Band gaps of crystals that contain indium: calculated values

The following table presents the band gaps of 10 crystals that contain indium, as calculated with HLE17 using VASP. The atomic positions and cell shapes were taken from earlier relaxations carried out with r2SCAN. The mean atomic mass follows from the formula of each compound and is included for reference, not as a calculated result.

```
crystal                band gap (eV)  mean atomic mass (u)
AlIn2BiAs2 (Cm)                  0.0                   103
GaIn3As4 (P3m1)                  0.0                    89
AlIn2SbAs2 (Cm)                  0.1                    88
TaInPt (half-Heusler)            0.3                   164
GaIn3N4 (P3m1)                   0.4                    59
InCuSe2 (I-42d)                  0.5                    84
GaInAu2S4 (I-4)                  0.5                    88
InP (zinc blende)                0.9                    73
Sc2AlIn2N5 (R-3m)                1.8                    42
Sc2GaIn2N5 (R-3m)                1.9                    46
```

Among the crystals in the table, 3 contain nitrogen. Their mean band gap is 1.4 eV, compared with 0.3 eV for the remainder. The table shows a tendency for the mean atomic mass to decrease as the band gap increases, such that crystals with a larger band gap mostly have a lower mean atomic mass. One deviation concerns TaInPt and GaIn3As4. The band gap is larger for TaInPt, at 0.3 eV against 0.0 eV, but the mean atomic mass of TaInPt, 164 u, is higher than that of GaIn3As4, 89 u.